## Crystals that contain oxygen, computed maximum atomic orbital moment and maximum atomic spin moment

This table holds maximum atomic orbital moment and maximum atomic spin moment for 12 crystals that contain oxygen, all calculated in VASP 6.6.1 at the PBEsol+SOC level. Before this step, each structure was relaxed with PBEsol.

| crystal | max. orbital moment of an atom (μB) | max. spin moment of an atom (μB) |
|---|---|---|
| LaTiAl2O6 (P-3m1) | 0.01 | 0.870 |
| GdInO3 (P-3m1) | 0.01 | 6.729 |
| Gd2O3 (P-3m1) | 0.02 | 6.736 |
| SrMnTeO6 (P312) | 0.02 | 2.655 |
| CrBiO3 (R3c) | 0.04 | 2.614 |
| BiFeO3 (R3c) | 0.06 | 2.782 |
| Mg2CuHg3O6 (C2/m) | 0.07 | 0.594 |
| NiO (R-3m) | 0.12 | 1.261 |
| SrReTeO6 (P312) | 0.16 | 0.716 |
| SrEuTi2O6 (I-42m) | 0.56 | 6.386 |
| AmO2 (fluorite) | 1.62 | 4.847 |
| ErWO4 (Cmmm) | 3.01 | 2.498 |

Sorting by maximum atomic spin moment gives no recognisable pattern in maximum atomic orbital moment. Maximum atomic spin moment is largest for Gd2O3, at 6.736 μB, and smallest for Mg2CuHg3O6, at 0.594 μB.